Mean nearest-neighbour distance, elastic constant C44 and Poisson's ratio across crystals that contain thallium

Below are calculated mean nearest-neighbour distance, elastic constant C44 and Poisson's ratio for 10 crystals that contain thallium. Method: SevenNet-l3i5, program: SevenNet 0.13.0.

| crystal | structure | mean nearest-neighbour distance (Å) | C44 (GPa) | Poisson's ratio |
|---|---|---|---|---|
| TlCu3O2 | R-3m | 1.97 | 5 | 0.429 |
| AlTlCdTe4 | I-4 | 2.74 | 15 | 0.286 |
| SrTl | CsCl type | 3.56 | 11 | 0.352 |
| LiTlAg2 | I4/mmm | 2.99 | 18 | 0.397 |
| In2TlP3 | P3m1 | 2.58 | 29 | 0.241 |
| TlFeCo2 | Heusler | 2.62 | 48 | 0.400 |
| Nb4TlO5F | P4/mmm | 2.21 | 32 | 0.281 |
| Cs4NbTlBr12 | R-3m | 2.91 | 3 | 0.308 |
| Tl2CO | P3m1 | 2.26 | 23 | 0.335 |
| InTlAs2 | P-4m2 | 2.71 | 19 | 0.326 |

Within this table, knowing the Poisson's ratio doesn't help much in guessing the elastic constant C44. LiTlAg2 and TlFeCo2 have nearly the same Poisson's ratio (0.397 and 0.400) but clearly different values of elastic constant C44: 18 GPa and 48 GPa. The Poisson's ratio runs from 0.241 for In2TlP3 up to 0.429 for TlCu3O2.